For 14 crystals of three elements, the density, formation energy and volume per atom were computed with VASP 6.6.1 using r2SCAN. The values are collected in the table below.

```
crystal      structure  density (g/cm³)  formation energy (eV/atom)  volume per atom (Å³)
GaAgTe2          F-43m              5.8                       -0.23                31.243
Y2ScN3            Immm              5.4                       -2.04                13.630
HfTa5C6          P-3m1             14.1                       -0.81                11.333
TaGaC2          P6_3mc              8.4                        0.14                13.565
Cd3TeSe2        P6_3mc              5.6                       -0.67                30.973
Hg3Te2Se        C222_1              7.7                       -0.20                33.503
CoSiGe          P4/nmm              6.5                       -0.20                13.495
HgSnS2           P-4m2              5.3                       -0.12                29.817
Hg5Te4Se          Imm2              7.7                       -0.20                34.322
ScPdP     half-Heusler              5.7                       -1.13                17.798
CaZn2N2          P-3m1              5.4                       -0.57                12.332
TaNbAs2             Pm              8.8                       -0.14                20.026
CdPb3S4           Pmmm              7.1                       -0.66                25.080
Ti5SeS3             Cm              4.5                       -1.36                16.875
```

- At the upper end of the volume per atom values stands Hg5Te4Se with 34.322 Å³. The lower end is held by HfTa5C6, with 11.333 Å³.
- No clear relation between formation energy and volume per atom emerges from this table.
- The 4 crystals that contain tellurium have a mean volume per atom of 32.510 Å³, compared with 17.395 Å³ for the rest.